For 6 crystals of space group I-4, the band gaps below were computed with PBEsol+U using VASP. Structures: relaxed with PBEsol before these calculations. The mean atomic mass is not a calculated result but follows from the formula.

```
crystal     mean atomic mass (u)  band gap (eV)
B2AsPO8                       21           4.81
ZrHfTiGeO8                    43           3.61
MnGa2S4                       46           1.94
Ga2HgS4                       67           1.56
Zn5Te4Se                      92           1.40
InCuSn2P4                     67           0.41
```

In most pairs of crystals, the one with the higher mean atomic mass has the smaller band gap. Zn5Te4Se goes against this: its mean atomic mass is higher than that of InCuSn2P4 (92 u against 67 u), yet its band gap is larger (1.40 eV against 0.41 eV). The band gap is largest for B2AsPO8, at 4.81 eV, and smallest for InCuSn2P4, at 0.41 eV.